**Table of reflectance at 589 nm, bulk modulus and longitudinal speed of sound for crystals that contain oxygen**

For 11 crystals that contain oxygen, the table gives the reflectance at 589 nm, bulk modulus and longitudinal speed of sound, all calculated in VASP at the r2SCAN level.

| crystal | structure | reflectance at 589 nm (%) | bulk modulus (GPa) | longitudinal speed of sound (km/s) |
|---|---|---|---|---|
| SrSiO3 | cubic perovskite | 10.00 | 229 | 8.99 |
| YAlO3 | cubic perovskite | 12.42 | 225 | 8.88 |
| KTaO3 | cubic perovskite | 16.08 | 210 | 7.48 |
| LaGaO3 | cubic perovskite | 14.22 | 205 | 7.07 |
| TiGeO3 | cubic perovskite | 27.90 | 200 | 8.15 |
| Zr3HfO8 | I-42m | 15.21 | 194 | 6.33 |
| CaTiO3 | cubic perovskite | 18.47 | 192 | 9.44 |
| Ba2HfTiO6 | Fm-3m | 16.15 | 178 | 6.70 |
| CdO | rock salt | 19.82 | 150 | 5.20 |
| TiSnO3 | P4mm | 22.60 | 77 | 4.89 |
| Ca3SnO | Pm-3m | 28.18 | 61 | 5.86 |

There is a general tendency here: the reflectance at 589 nm is mostly lower where the bulk modulus is higher. Compare TiGeO3 with Ba2HfTiO6. Although the bulk modulus of TiGeO3 is higher (200 GPa against 178 GPa), its reflectance at 589 nm is higher, at 27.90 % against 16.15 %. The reflectance at 589 nm ranges from 10.00 % for SrSiO3 up to 28.18 % for Ca3SnO.